**Table of crystals of space group I4_1/amd that contain fluorine: density and lattice parameter a**

The table lists the density and lattice parameter a of 8 crystals of space group I4_1/amd that contain fluorine. All values were calculated with PBE in VASP 6.6.1.

| crystal | density (g/cm³) | a (Å) |
|---|---|---|
| LiCoF4 | 3.06 | 6.4092 |
| LiMnF4 | 3.26 | 6.2940 |
| LiFeF4 | 3.27 | 6.3897 |
| LiCrF4 | 3.34 | 6.2626 |
| MgZnF4 | 4.31 | 5.0374 |
| PdF2 | 5.10 | 4.4193 |
| ZnCdF4 | 5.68 | 5.3100 |
| ZnHgF4 | 7.31 | 5.4156 |

The density and the lattice parameter a tend to move in opposite directions. A higher density is mostly found with a smaller lattice parameter a. Against this tendency, the lattice parameter a of ZnHgF4 (5.4156 Å) is larger than that of MgZnF4 (5.0374 Å), although ZnHgF4 has a higher density (7.31 g/cm³ against 4.31 g/cm³).